Point defects in crystals that contain selenium and their density of states near the Fermi level and defect formation energy

So far, 6 point defects in crystals that contain selenium have been calculated with LDA in Quantum ESPRESSO 7.5, and their density of states near the Fermi level and defect formation energy are listed in the table.

| crystal | crystal structure | defect | DOS within 0.4 eV of the Fermi level (states/eV per atom) | defect formation energy (eV) |
|---|---|---|---|---|
| LaSe | rock salt | N interstitial, cell of 33 atoms | 0.5 | −1.40 |
| Sc2ZrAs2Se2 | Pmmm | Sc-on-Se antisite (next to 2 Sc and 2 Zr), cell of 28 atoms | 0.3 | −0.95 |
| CrCuSe2 | R3m | Cr vacancy, cell of 27 atoms | 0.3 | 0.61 |
| PdTeSe | P3m1 | Pd vacancy, cell of 26 atoms | 0.4 | 1.58 |
| Zr2Ge2SeS | P4mm | Ge-on-Zr antisite (next to 4 Ge, 4 S and 1 Se), cell of 24 atoms | 0.2 | 4.00 |
| BaFe2Se3 | Cmcm | Ba vacancy, cell of 23 atoms | 0.7 | 4.02 |

In this table, density of states near the Fermi level and defect formation energy show no clear relation to each other. Defect energies are given for neutral defects, with atoms exchanged with the pure elements.